Gathered in the table are 6 films that contain sulfur, together with their surface energy and work function as calculated with PySCF using PBEsol.

| crystal | crystal structure | film | surface energy (J/m²) | work function (eV) |
|---|---|---|---|---|
| NbS2(001) | I4_1/amd | 9.5 Å | 0.619 | 5.22 |
| ReTeS(001) | F-43m | 10.0 Å | 0.663 | 4.71 |
| EuS(001) | rock salt | 11.4 Å | 0.476 | 2.94 |
| Pt2Te2SeS(11-20) | P3m1 | 7.8 Å | 1.058 | 5.05 |
| PdSnS(010) | Pca2_1 | 12.2 Å | 1.138 | 4.08 |
| LaS(001) | rock salt | 14.5 Å | 0.649 | 2.38 |

The largest work function in the set belongs to NbS2(001) (5.22 eV), and the smallest to LaS(001) (2.38 eV). The surface energies do not follow the work functions in any recognisable way across these crystals.